For 10 crystals of three elements, the table shows the formation energy and mean nearest-neighbour distance. These were obtained from PBEsol calculations in GPAW 26.7.0.

| crystal | structure | formation energy (eV/atom) | mean nearest-neighbour distance (Å) |
|---|---|---|---|
| CdRuP2 | R3m | 0.0882 | 2.30 |
| In2Ag9Sn | P-3m1 | -0.0520 | 2.92 |
| V2WC3 | P-62c | -0.1539 | 2.13 |
| WPbSe4 | I4_1/a | -0.1697 | 2.44 |
| TiAl6Ni | C2/m | -0.2723 | 2.62 |
| Ti2TaC3 | P-6m2 | -0.5951 | 2.09 |
| ScAgTe2 | R3m | -0.7675 | 2.75 |
| Ca4As2Se | P-6m2 | -1.0590 | 2.78 |
| Sc2MnS3 | Immm | -1.4935 | 2.54 |
| SiGeO4 | P6_3mc | -2.1049 | 1.64 |

Knowing the formation energy of a crystal here says little about its mean nearest-neighbour distance. Of all crystals in the table, CdRuP2 has the highest formation energy, at 0.0882 eV/atom. The lowest formation energy belongs to SiGeO4, at -2.1049 eV/atom.